For 12 crystals that contain zinc, the effective hole mass, minimum direct gap and effective electron mass given here were calculated with PBE, using CP2K. The calculations start from structures that had been relaxed beforehand with PBEsol. The mean atomic mass is taken from the formula of each crystal, not from the calculations.

| crystal | structure | hole mass (mₑ) | minimum direct gap (eV) | mean atomic mass (u) | electron mass (mₑ) |
|---|---|---|---|---|---|
| Zn5Te3Se2 | R3m | 0.214 | 0.612 | 87 | 0.091 |
| Zn2TeSe | Pmn2_1 | 0.216 | 0.852 | 84 | 0.091 |
| ZnCd2S3 | C2 | 0.335 | 1.371 | 64 | 0.140 |
| ZnS | P6_3mc | 0.401 | 2.203 | 49 | 0.178 |
| MgZn5S6 | R3 | 0.476 | 2.353 | 45 | 0.189 |
| MgZn5S6 | P3m1 | 0.479 | 2.244 | 45 | 0.185 |
| La2ZnO4 | I4/mmm | 0.678 | 2.905 | 58 | 0.496 |
| LaScZnO4 | I4mm | 0.697 | 1.490 | 45 | 0.641 |
| Mg2ZnO3 | I4/mmm | 0.833 | 3.418 | 27 | 0.291 |
| ZnCO3 | R-3c | 1.675 | 4.626 | 25 | 0.694 |
| Mg5ZnO6 | C2/m | 1.692 | 3.795 | 24 | 0.332 |
| LiZnPO4 | I-4 | 2.767 | 5.220 | 24 | 0.533 |

A similar effective hole mass does not mean a similar effective electron mass here: ZnCO3 and Mg5ZnO6 have effective hole masses of 1.675 mₑ and 1.692 mₑ, but effective electron masses of 0.694 mₑ and 0.332 mₑ. Crystals with a larger effective hole mass mostly also have a larger effective electron mass. Not every pair follows the pattern. For Mg5ZnO6 and LaScZnO4, the effective hole masses are 1.692 mₑ and 0.697 mₑ, so Mg5ZnO6 has the larger effective hole mass, yet the effective electron masses are 0.332 mₑ and 0.641 mₑ, and the effective electron mass of Mg5ZnO6 is the smaller one. Among the 6 crystals that contain oxygen, the effective electron mass averages 0.498 mₑ, while the others average 0.146 mₑ.